# Calculated density, mean nearest-neighbour distance and band gap of crystals that contain lithium

For 10 crystals that contain lithium, the density, mean nearest-neighbour distance and band gap below were calculated with LDA in SIESTA. The mean atomic mass follows directly from the formula and is not a calculated value. LDA usually gives band gaps smaller than the measured values.

| crystal | structure | density (g/cm³) | mean nearest-neighbour distance (Å) | mean atomic mass (u) | band gap (eV) |
|---|---|---|---|---|---|
| Li2O | rutile | 1.8 | 1.8656 | 10.0 | 3.47 |
| Li8SnO6 | R-3 | 3.5 | 1.9064 | 18.0 | 4.04 |
| Li2Nb2PbO7 | I4/mmm | 6.3 | 2.0219 | 43.2 | 1.53 |
| LiZnN | P-43m | 4.9 | 2.1057 | 28.8 | 1.12 |
| LiAlNCl | R3m | 3.0 | 2.1224 | 20.8 | 4.11 |
| LiSi4Sn2 | Amm2 | 4.2 | 2.4806 | 51.0 | 0.00 |
| Li3ZnPt3Sn | Pmm2 | 11.4 | 2.6423 | 98.8 | 0.00 |
| LiInTe2 | P3m1 | 5.0 | 2.6886 | 94.2 | 0.00 |
| Li2CdSn | Heusler | 5.9 | 2.8135 | 61.2 | 0.00 |
| Li3Ag3I5Br | P3m1 | 5.9 | 2.9066 | 88.2 | 1.34 |

Crystals with a higher mean atomic mass mostly have a smaller band gap. Compare LiAlNCl and Li2O: LiAlNCl has the higher mean atomic mass (20.8 u, 10.0 u), but the larger band gap (4.11 eV, 3.47 eV). Another exception follows from Li3Ag3I5Br and LiSi4Sn2. Although Li3Ag3I5Br has a higher mean atomic mass (88.2 u, against 51.0 u for LiSi4Sn2), its band gap is larger: 1.34 eV against 0.00 eV. Averaged over the 3 crystals that contain oxygen, the band gap is 3.01 eV, against 0.94 eV for the others.